Calculations with PW91 in FLEUR were performed for 7 films with (10-10) faces, and the resulting density of states near the Fermi level and net spin moment per atom are collected in the table below. The geometries were taken from an earlier relaxation with PBE.

| crystal | crystal structure | film | DOS within 0.2 eV of the Fermi level (states/eV per atom) | net moment per atom (μB) |
|---|---|---|---|---|
| Nb2MoN3(10-10) | – | 8 Å, Mo at the surface | 0.5 | 0.20 |
| Co(10-10) | hcp | 13.0 Å | 0.9 | 1.66 |
| Fe2Ni(10-10) | – | 10 Å, Fe at the surface | 1.1 | 2.01 |
| Mn2Fe4Ni3(10-10) | – | 10 Å, Mn at the surface | 1.1 | 2.26 |
| FeRu4(10-10) | – | 12 Å, Fe at the surface | 1.2 | 0.47 |
| CoRu4(10-10) | – | 12 Å, Co at the surface | 1.2 | 0.31 |
| Fe4Ni3Ru2(10-10) | – | 10 Å, Ru at the surface | 1.3 | 1.52 |

No consistent connection is found between the density of states near the Fermi level and the net spin moment per atom of the crystals listed. The smallest net spin moment per atom is obtained for Nb2MoN3(10-10), with 0.20 μB, and the largest for Mn2Fe4Ni3(10-10), with 2.26 μB.